Mean nearest-neighbour distance, maximum zone-centre phonon frequency without LO shift and bulk modulus of crystals that contain cadmium

Below are the mean nearest-neighbour distance, maximum zone-centre phonon frequency without LO shift and bulk modulus of 7 crystals that contain cadmium. They were calculated with the unnamed code, using PBE.

<table>
<tr><th>crystal</th><th>structure</th><th>mean nearest-neighbour distance (Å)</th><th>max. phonon at Γ, no LO shift (cm⁻¹)</th><th>bulk modulus (GPa)</th></tr>
<tr><td>Ba4CdHgSn2</td><td>R-3m</td><td>3.67</td><td>89</td><td>25</td></tr>
<tr><td>GdCdHgPt</td><td>F-43m</td><td>3.05</td><td>116</td><td>83</td></tr>
<tr><td>CdPb2TeSe2</td><td>Immm</td><td>3.02</td><td>116</td><td>46</td></tr>
<tr><td>HgCdTe2</td><td>Pmn2_1</td><td>2.87</td><td>138</td><td>34</td></tr>
<tr><td>ZnCdSb4</td><td>F222</td><td>2.80</td><td>164</td><td>31</td></tr>
<tr><td>Cd3Ni3Au2</td><td>Pmmm</td><td>2.75</td><td>189</td><td>118</td></tr>
<tr><td>Cd2Hg2SeS3</td><td>P3m1</td><td>2.59</td><td>270</td><td>49</td></tr>
</table>

The largest mean nearest-neighbour distance was found for Ba4CdHgSn2, at 3.67 Å. The smallest mean nearest-neighbour distance belonged to Cd2Hg2SeS3, at 2.59 Å. Crystals with a larger mean nearest-neighbour distance mostly had a lower maximum zone-centre phonon frequency without LO shift.